The table below gives the static permittivity, Young's modulus, formation energy and electronic permittivity of 7 crystals of space group P-3m1 that contain fluorine, as calculated with PBEsol in VASP 6.6.1.

```
crystal,static relative permittivity,Young's modulus (GPa),formation energy (eV/atom),electronic relative permittivity
Cs2NaF3,11,25.88,-2.5997,2.4
K2GeF6,8,33.74,-2.7821,2.1
AlIn2F9,6,113.07,-2.8423,2.1
Lu2YF9,10,121.54,-4.1549,2.4
Al2InF9,7,142.51,-3.1988,2.0
AlGa2F9,6,162.95,-2.9274,2.1
Al2GaF9,5,178.89,-3.2513,2.0
```

- The highest formation energy in the table belongs to Cs2NaF3 (-2.5997 eV/atom). The lowest is that of Lu2YF9 (-4.1549 eV/atom).
- A tendency is apparent: the Young's modulus is mostly lower in those crystals where the formation energy is higher.
- The tendency does not hold for AlGa2F9 and Lu2YF9. With a formation energy of -2.9274 eV/atom, AlGa2F9 lies above Lu2YF9 at -4.1549 eV/atom, yet the Young's modulus of AlGa2F9 is higher, with 162.95 GPa against 121.54 GPa.